# Results for maximum gap near the Fermi level and outward shift of the neighbours of silicon vacancies

For 6 silicon vacancies, the maximum gap near the Fermi level and outward shift of the neighbours were calculated with r2SCAN using VASP 6.6.1, and the values are given below.

| crystal | crystal structure | defect | max. gap near the Fermi level (eV) | mean outward shift of neighbours (Å) |
|---|---|---|---|---|
| SiO2 | P4_12_12 | Si vacancy, cell of 23 atoms | 3.820 | -0.2 |
| LaScSi2O7 | C2 | Si vacancy, cell of 32 atoms | 2.906 | -0.2 |
| Si3N4 | P6_3/m | Si vacancy, cell of 41 atoms | 3.784 | 0.1 |
| SiC | zinc blende | Si vacancy, cell of 31 atoms | 0.736 | 0.2 |
| Si7SnC8 | Pm | Si vacancy (site 1 of 7), cell of 31 atoms | 1.198 | 0.2 |
| Si8Ge7C | C2 | Si vacancy (site 3 of 4), cell of 31 atoms | 0.243 | 0.5 |

A tendency is seen for the maximum gap near the Fermi level to fall as the outward shift of the neighbours rises: a larger outward shift of the neighbours mostly goes with a smaller maximum gap near the Fermi level. This tendency is not followed by the Si vacancy in Si3N4 and the Si vacancy in LaScSi2O7. Although the Si vacancy in Si3N4 has the larger outward shift of the neighbours (0.1 Å, compared with -0.2 Å for the Si vacancy in LaScSi2O7), its maximum gap near the Fermi level of 3.784 eV is larger than the 2.906 eV of the Si vacancy in LaScSi2O7. Among the crystals, 3 contain carbon. Their mean outward shift of the neighbours is 0.3 Å, against -0.1 Å for the remainder.